## Results for crystals that contain silicon: mean nearest-neighbour distance and density of states near the Fermi level

For 13 crystals that contain silicon, the mean nearest-neighbour distance and density of states near the Fermi level were calculated with LDA in GPAW. The results follow.

| crystal | mean nearest-neighbour distance (Å) | DOS within 0.2 eV of the Fermi level (states/eV per atom) |
|---|---|---|
| Si3GeC4 (Pmm2) | 1.86 | 0.182 |
| NbSiC2 (P-4m2) | 1.95 | 0.617 |
| Si3GeSnC3 (Pm) | 1.97 | 0.112 |
| Ti2SiGe3 (P3m1) | 2.26 | 0.453 |
| CaCu2Si2 (I4/mmm) | 2.49 | 0.295 |
| PdSi (P2_13) | 2.53 | 0.348 |
| NbMoSi2Ge2 (F222) | 2.55 | 0.470 |
| TiSiGe (Fdd2) | 2.55 | 0.352 |
| Ti3Nb3SiGe2 (P-62m) | 2.56 | 0.764 |
| HfTaSi4 (F222) | 2.56 | 0.218 |
| Hf2Si (R-3m) | 2.56 | 0.369 |
| CaAl2Si2 (P-3m1) | 2.58 | 0.147 |
| HfSiTe (P4/nmm) | 2.73 | 0.167 |

At the two ends of the range in density of states near the Fermi level stand Ti3Nb3SiGe2, with 0.764 states/eV per atom, and Si3GeSnC3, with 0.112 states/eV per atom. The mean nearest-neighbour distance and the density of states near the Fermi level show no evident connection here. The mean nearest-neighbour distance hardly separates PdSi (2.53 Å) from Ti3Nb3SiGe2 (2.56 Å). Their densities of states near the Fermi level, 0.348 states/eV per atom and 0.764 states/eV per atom, differ distinctly.